## Crystals that contain zinc: density, mean nearest-neighbour distance, band gap and formation energy

Using SIESTA with PBE+D3(BJ), we obtained the density, mean nearest-neighbour distance, band gap and formation energy of 9 crystals that contain zinc, listed in the table below.

| crystal | structure | density (g/cm³) | mean nearest-neighbour distance (Å) | band gap (eV) | formation energy (eV/atom) |
|---|---|---|---|---|---|
| MgZnO2 | Ima2 | 3.988 | 1.96 | 1.9 | -2.055 |
| MgZnO2 | Pmc2_1 | 4.189 | 1.98 | 2.1 | -2.124 |
| ZnIn2Se4 | Aem2 | 5.368 | 2.55 | 0.9 | -0.562 |
| MgZn3Sn2Se3S3 | P31m | 4.378 | 2.47 | 0.5 | -0.639 |
| MgZn6O7 | Imm2 | 5.166 | 1.99 | 1.1 | -1.629 |
| Mg3ZnO4 | Cmmm | 4.388 | 2.11 | 3.3 | -2.553 |
| ZnGa2Se4 | Aem2 | 5.107 | 2.44 | 1.2 | -0.610 |
| ZnIn2Se4 | I-42m | 5.342 | 2.54 | 0.8 | -0.573 |
| MgZnCd2Se4 | P1 | 4.849 | 2.55 | 1.2 | -0.719 |

The density and the formation energy tend to move together. Where the density is higher, the formation energy is mostly higher too. MgZn6O7 and MgZn3Sn2Se3S3 go against this tendency. MgZn6O7 has the higher density (5.166 g/cm³ against 4.378 g/cm³), yet its formation energy, -1.629 eV/atom, is lower than that of MgZn3Sn2Se3S3, -0.639 eV/atom. Averaged over the 6 crystals that contain magnesium, the density is 4.493 g/cm³. The remaining crystals average 5.272 g/cm³. MgZn3Sn2Se3S3 and Mg3ZnO4 have nearly the same density, 4.378 g/cm³ and 4.388 g/cm³, but clearly different formation energies, -0.639 eV/atom and -2.553 eV/atom. No crystal in the table exceeds the density of ZnIn2Se4 (Aem2), and none falls below that of MgZnO2 (Ima2).